# Table of electron affinity, band gap, ionisation energy and mean nearest-neighbour distance for films that contain fluorine

All values in the table were calculated with PBEsol in GPAW 26.7.0 and give the electron affinity, band gap, ionisation energy and mean nearest-neighbour distance of 14 films that contain fluorine.

<table>
<tr><th>crystal</th><th>crystal structure</th><th>film</th><th>electron affinity (eV)</th><th>band gap (eV)</th><th>ionisation energy (eV)</th><th>mean nearest-neighbour distance (Å)</th></tr>
<tr><td>Ge4F(111)</td><td>–</td><td>13 Å, H-capped, F at the surface</td><td>6.88</td><td>0.20</td><td>7.1</td><td>2.18</td></tr>
<tr><td>SiGe2F(001)</td><td>–</td><td>10 Å, H-capped, F at the surface</td><td>6.32</td><td>0.59</td><td>6.9</td><td>2.05</td></tr>
<tr><td>BaCdPF(100)</td><td>P4/nmm</td><td>6.4 Å</td><td>3.01</td><td>0.73</td><td>3.7</td><td>2.54</td></tr>
<tr><td>ZnPbPF(100)</td><td>P4/nmm</td><td>5.9 Å</td><td>4.08</td><td>0.76</td><td>4.8</td><td>2.38</td></tr>
<tr><td>Si3F(111)</td><td>–</td><td>9 Å, H-capped, F at the surface</td><td>5.78</td><td>0.77</td><td>6.5</td><td>1.99</td></tr>
<tr><td>Cs2NaFeF6(110)</td><td>Fm-3m</td><td>6.1 Å</td><td>4.17</td><td>1.46</td><td>5.6</td><td>2.16</td></tr>
<tr><td>TiTl2F6(11-20)</td><td>P-3m1</td><td>8.8 Å</td><td>3.99</td><td>3.67</td><td>7.7</td><td>2.06</td></tr>
<tr><td>SnPbF4(001)</td><td>–</td><td>8 Å, Sn at the surface</td><td>2.61</td><td>3.75</td><td>6.4</td><td>2.27</td></tr>
<tr><td>BaIF(100)</td><td>P4/nmm</td><td>4.6 Å</td><td>2.29</td><td>4.13</td><td>6.4</td><td>2.85</td></tr>
<tr><td>CsF(110)</td><td>rock salt</td><td>8.5 Å</td><td>0.76</td><td>4.43</td><td>5.2</td><td>2.80</td></tr>
<tr><td>KF(110)</td><td>rock salt</td><td>7.5 Å</td><td>0.86</td><td>4.79</td><td>5.6</td><td>2.54</td></tr>
<tr><td>Ba2Cl3F(001)</td><td>–</td><td>9 Å, F at the surface</td><td>1.24</td><td>4.91</td><td>6.1</td><td>2.86</td></tr>
<tr><td>LuF3(11-20)</td><td>P-3m1</td><td>7.7 Å</td><td>1.97</td><td>6.20</td><td>8.2</td><td>2.14</td></tr>
<tr><td>CaF2(111)</td><td>fluorite</td><td>6.2 Å</td><td>1.36</td><td>6.70</td><td>8.1</td><td>2.33</td></tr>
</table>

CaF2(111) has the largest band gap in the table (6.70 eV), and Ge4F(111) has the smallest band gap (0.20 eV). Where the band gap is larger, the electron affinity is mostly smaller. Compared with BaCdPF(100), Cs2NaFeF6(110) has the larger band gap (1.46 eV against 0.73 eV), yet its electron affinity is larger, at 4.17 eV against 3.01 eV.